The table contains 9 crystals of space group P6_3/mmc. For each crystal it shows the volume per atom, heat capacity at 300 K and isotopically pure lattice thermal conductivity at 300 K, calculated with PBEsol in VASP.

```
crystal,volume per atom (Å³),isobaric heat capacity at 300 K (J/(K·mol of atoms)),"lattice thermal conductivity at 300 K, single isotopes (W/(m K))"
CaSe,31.1,24.00,11.92
Sn,34.9,24.24,15.84
KZnAs,25.9,24.51,3.24
NaNbO2,10.8,19.45,31.35
CoAgO2,10.7,18.77,62.14
NaNbSe2,20.0,23.61,9.07
YCuO2,15.1,20.32,17.26
NaNbS2,17.4,22.21,14.09
InCuO2,13.7,20.22,26.24
```

The table shows a tendency for the heat capacity at 300 K to decrease as the isotopically pure lattice thermal conductivity at 300 K increases. Some crystals do not fit this tendency. The tendency does not hold for Sn and NaNbSe2. For Sn, the isotopically pure lattice thermal conductivity at 300 K is 15.84 W/(m K) and the heat capacity at 300 K is 24.24 J/(K·mol of atoms). For NaNbSe2, they are 9.07 W/(m K) and 23.61 J/(K·mol of atoms). So Sn has the higher isotopically pure lattice thermal conductivity at 300 K but the higher heat capacity at 300 K. Among these crystals, the isotopically pure lattice thermal conductivity at 300 K ranges from 3.24 W/(m K) for KZnAs to 62.14 W/(m K) for CoAgO2.